### Crystals of space group Cm that contain chlorine: band gap and formation energy

I ran rev-vdW-DF2 calculations in Quantum ESPRESSO for 6 crystals of space group Cm that contain chlorine, and the table collects their band gap and formation energy. The mean atomic mass is not a calculated result. It follows from the formula.

```
crystal       band gap (eV)  formation energy (eV/atom)  mean atomic mass (u)
Cd2Si2As3Cl3            0.0                      -0.375                 61.21
ZrHfBrCl5               0.0                      -1.857                 65.86
ZrHfBr5Cl               0.0                      -1.668                 88.09
Sn4AsClF4               0.5                      -1.466                 66.12
I3ClF12                 1.1                      -1.328                 40.26
ICl3F12                 1.4                      -0.941                 28.83
```

Formation energy ranges from -1.857 eV/atom for ZrHfBrCl5 up to -0.375 eV/atom for Cd2Si2As3Cl3. On the whole, formation energy falls as mean atomic mass rises in this table, with some exceptions. One exception is Cd2Si2As3Cl3: its mean atomic mass is higher than that of I3ClF12 (61.21 u against 40.26 u), yet its formation energy is higher (-0.375 eV/atom against -1.328 eV/atom).